# Table of minimum direct gaps for crystals that contain selenium

The table holds calculated minimum direct gaps. It covers 12 crystals that contain selenium. The method is G0W0@PBE, and the program is VASP 6.6.1. The input structures had been relaxed with PBE+D3(BJ). The column of mean atomic mass comes from the chemical formula alone.

| crystal | structure | mean atomic mass (u) | minimum direct gap (eV) |
|---|---|---|---|
| Sn2SeS3 | Cm | 69 | 1.820 |
| Ga3InSe2S2 | P3m1 | 68 | 1.832 |
| BiSbSe2I2 | P2_1/m | 124 | 1.962 |
| CaSe2 | I4/mmm | 66 | 1.240 |
| BiSbSe2Br2 | P2_1/m | 108 | 2.057 |
| Al2Se3 | P-3m1 | 58 | 1.909 |
| Al2TeSe | P-6m2 | 65 | 2.180 |
| Hf3SeS5 | P3m1 | 86 | 2.267 |
| Ga2TeSe | P3m1 | 87 | 0.952 |
| ZrHf3Se4S4 | P3m1 | 89 | 1.298 |
| Ga2SeS | P-3m1 | 63 | 2.210 |
| In2SeS | P2_1/m | 85 | 1.734 |

The minimum direct gap ranges from 0.952 eV for Ga2TeSe to 2.267 eV for Hf3SeS5. No clear trend links minimum direct gap and mean atomic mass in these data.